For 13 crystals that contain titanium, the formation energy and band gap were calculated with r2SCAN using GPAW 26.7.0 and are given below.

```
crystal                    formation energy (eV/atom)  band gap (eV)
Ti2W3SiC6 (P-62m)                             -0.1989           0.00
Ti3ZnCdO8 (R3m)                               -2.6313           2.46
HfTi2VO8 (Cm)                                 -3.2059           0.90
Zr3TiSe2O6 (Pm)                               -2.9535           1.23
BaTiS3 (cubic perovskite)                     -1.9102           0.00
TiTaSi4 (P2_1/m)                              -0.4016           0.00
TiTaRu2 (P4/mmm)                              -0.6014           0.00
Sc2TiPbO6 (R32)                               -2.9095           1.73
HfTi2SiO8 (Immm)                              -3.2077           2.34
SrTi2PbO6 (I4mm)                              -2.9737           2.33
Zr2HfTiSi4Ge4 (C2)                            -0.4691           0.00
Zr2TiPb3O9 (Pm)                               -2.6472           2.97
Ti4TaW3C4 (Cm)                                -0.5017           0.00
```

Crystals with a higher formation energy tend to have a smaller band gap. Compared with HfTi2VO8, Ti3ZnCdO8 has a higher formation energy, -2.6313 eV/atom against -3.2059 eV/atom, and nevertheless a larger band gap, 2.46 eV against 0.90 eV. Another counterexample involves Zr2TiPb3O9 and SrTi2PbO6. Although Zr2TiPb3O9 has the higher formation energy of the two (-2.6472 eV/atom against -2.9737 eV/atom), its band gap of 2.97 eV is larger than the value of 2.33 eV for SrTi2PbO6. These results say nothing about the synthesis of the crystals, and several of them exist only as computed structures.